# Table: minimum optical phonon frequency and volume per atom of crystals of four elements

Below are the minimum optical phonon frequency and volume per atom of 16 crystals of four elements. None of these values is measured: each was calculated with MACE-MPA-0, using MACE.

```
crystal,structure,min. optical phonon at Γ (cm⁻¹),volume per atom (Å³)
NaP2HO6,R32,-1100.6,7.5
Sc2WN2O2,P-6m2,-269.2,12.5
Al3In3B2N8,P3m1,-172.0,11.3
Sr2LaBiO6,P4/mmm,-144.1,17.4
MgMoPb2O6,Fm-3m,-140.7,13.0
MgZnPbN2,P2/c,-129.8,14.8
TiPd6Si3Ge3,P3m1,-106.2,15.9
TaRuSn2O6,Pmm2,-88.9,13.6
BaCaNb2O6,Pmm2,-85.2,13.8
SrRhPbO4,I4mm,-58.1,14.4
ZrHfTa2Si4,Pmm2,-41.0,16.8
YSc3B2N6,Cm,-30.5,15.0
CsAlTeS,Pmm2,26.4,36.7
NaLiFe4O6,P-3m1,54.4,10.7
Ti4In2NO,P-3m1,62.0,14.5
Fe3CoNi2B6,Amm2,145.4,7.8
```

The minimum optical phonon frequency ranges from −1100.6 cm⁻¹ for NaP2HO6 to 145.4 cm⁻¹ for Fe3CoNi2B6. Knowing the minimum optical phonon frequency of a crystal in this table tells us little about its volume per atom.

In the table of phonon frequencies, a negative value is the usual way of writing an imaginary frequency. An imaginary frequency means that the structure is not stable in this form. Calculations of this kind do not tell us whether all of these crystals can actually be made, and some of them exist only on paper.